Computed volume per atom, density and band gap of crystals of space group Pm-3m that contain oxygen

Values of volume per atom, density and band gap were calculated for 7 crystals of space group Pm-3m that contain oxygen using AM05 in VASP and are tabulated here.

\begin{tabular}{lrrr}
\hline
crystal & volume per atom (Å³) & density (g/cm³) & band gap (eV) \\
\hline
Zr3HfO8 & 10.77 & 7.457 & 3.4 \\
Zr3TiO8 & 10.44 & 5.958 & 1.7 \\
Mg3CdO4 & 10.65 & 4.857 & 1.1 \\
Zr3SnO8 & 10.91 & 6.598 & 0.4 \\
La3AlO & 24.59 & 6.208 & 0.0 \\
La3ZrO & 25.13 & 6.925 & 0.0 \\
La3SnO & 24.88 & 7.360 & 0.0 \\
\hline
\end{tabular}

Across the table, La3ZrO is at the top end of the volume per atom range with 25.13 Å³, and Zr3TiO8 is at the bottom end with 10.44 Å³. There is an inverse tendency: where the band gap is larger, the volume per atom is usually smaller. Zr3HfO8 is an exception to this: its band gap is larger than that of Zr3TiO8 (3.4 eV against 1.7 eV), yet its volume per atom is larger (10.77 Å³ against 10.44 Å³). A mean volume per atom of 24.87 Å³ is found for the 3 crystals that contain lanthanum. The other crystals average 10.69 Å³. The band gaps here come from AM05, which usually gives smaller values than measurement.